### Computed volume per atom, formation energy and maximum atomic spin moment of crystals of space group Pc

All values in the table below are results of calculations with PBE+U in VASP 6.6.1. They give the volume per atom, formation energy and maximum atomic spin moment of 7 crystals of space group Pc.

```
crystal    volume per atom (Å³)  formation energy (eV/atom)  max. spin moment of an atom (μB)
CaMnSi3O8                  14.2                      -3.131                              4.61
CaLaCr2O6                  11.6                      -2.910                              2.86
Cs6TiCrO7                  24.8                      -2.197                              1.96
K6TiCrO7                   19.6                      -2.248                              1.95
Rb6TiCrO7                  21.8                      -2.206                              1.95
Na6TiCrO7                  15.3                      -2.221                              1.94
Rb6TiVO7                   22.0                      -2.300                              0.95
```

Of all crystals listed, Cs6TiCrO7 has the highest formation energy (-2.197 eV/atom) and CaMnSi3O8 the lowest (-3.131 eV/atom). The formation energy and the volume per atom tend to rise together across the table. A counterexample is provided by Na6TiCrO7 and Rb6TiVO7. The formation energy is -2.221 eV/atom for Na6TiCrO7 and -2.300 eV/atom for Rb6TiVO7, so that of Na6TiCrO7 is higher. The volume per atom is 15.3 Å³ for Na6TiCrO7 and 22.0 Å³ for Rb6TiVO7, so that of Na6TiCrO7 is smaller. A similar formation energy does not imply a similar volume per atom. For Rb6TiCrO7 and Na6TiCrO7 the formation energy is -2.206 eV/atom and -2.221 eV/atom, while the volume per atom is 21.8 Å³ and 15.3 Å³. The series Na6TiCrO7 -2.221 eV/atom, K6TiCrO7 -2.248 eV/atom, Rb6TiCrO7 -2.206 eV/atom, Cs6TiCrO7 -2.197 eV/atom differs in one element only, taken from successive periods of the same group. The formation energy is not monotonic along it.